We calculated the mean nearest-neighbour distance and density of 16 crystals of two elements with LDA, using CP2K 2026.2. The results are summarized in the table. Mean atomic masses are derived from the formulas and are not outputs of the calculations.

```
crystal               mean nearest-neighbour distance (Å)  mean atomic mass (u)  density (g/cm³)
SnN3 (R-3m)                                         1.664                 40.18             6.28
ZrO2 (Pca2_1)                                       2.053                 41.07             6.23
Si5C (Cmc2_1)                                       2.055                 25.41             2.45
Ni2B (I4/mcm)                                       2.088                 42.73             8.61
Ti2B (Fd-3m)                                        2.158                 35.51             4.30
Si9Ge (I-4m2)                                       2.338                 32.54             2.73
Si5Pb (P-1)                                         2.364                 57.94             4.41
GeS2 (P6_3/mmc)                                     2.483                 45.58             4.35
Al2Cu (P2_1/m)                                      2.548                 39.17             4.73
TiAl3 (Cmmm)                                        2.694                 32.20             3.49
ZrZn3 (I4/mmm)                                      2.705                 71.84             7.74
InAs (P4/nmm)                                       2.766                 94.87             6.90
CdSb (Pbca)                                         2.781                117.09             6.97
ZrTe2 (Pa-3)                                        2.886                115.47             6.63
InSb (Pmmn)                                         2.998                118.29             7.42
Ca2Sn (antifluorite)                                3.205                 66.29             3.26
```

Crystals with a higher mean atomic mass tend to have a higher density as well. The trend does not hold for ZrTe2 and Ni2B. Although ZrTe2 has a higher mean atomic mass (115.47 u versus 42.73 u), its density is lower, at 6.63 g/cm³ compared with 8.61 g/cm³. ZrTe2 has heavier atoms than Ni2B, yet it is less dense. This is explained by its volume per atom of 28.913 Å³, compared with 8.239 Å³, as density is mass over volume per atom. On average, the density is 3.20 g/cm³ for the 3 crystals that contain silicon, and 5.92 g/cm³ for the rest. The density ranges from 2.45 g/cm³ for Si5C to 8.61 g/cm³ for Ni2B.